Computed lattice parameters a for crystals of space group I4/m that contain nitrogen

With r2SCAN in VASP, the lattice parameters a were calculated for 9 crystals of space group I4/m that contain nitrogen. The table collects the results. No calculation is needed for the mean atomic mass, which follows from the formula alone.

\begin{tabular}{lrr}
\hline
crystal & a (Å) & mean atomic mass (u) \\
\hline
Li6NCl3 & 6.043 & 16.2 \\
YAl4N5 & 6.629 & 26.7 \\
Ti4CrN5 & 6.680 & 31.3 \\
HfV4N5 & 6.740 & 45.2 \\
Ta4N5 & 6.872 & 88.2 \\
Nb4N5 & 6.883 & 49.1 \\
Hf4CrN5 & 7.050 & 83.6 \\
Zr4CrN5 & 7.145 & 48.7 \\
Zr4HfN5 & 7.230 & 61.3 \\
\hline
\end{tabular}

At the top end of the lattice parameter a range stands Zr4HfN5 with 7.230 Å. The bottom end is Li6NCl3 with 6.043 Å. Sorting by mean atomic mass brings out a trend: the lattice parameter a is mostly larger where the mean atomic mass is higher, even if not in every case. One exception is Ta4N5: its mean atomic mass is higher than that of Zr4CrN5 (88.2 u against 48.7 u), yet its lattice parameter a is smaller, at 6.872 Å against 7.145 Å. The lattice parameter a shows no steady trend down the group: Ti4CrN5 6.680 Å, Zr4CrN5 7.145 Å, Hf4CrN5 7.050 Å.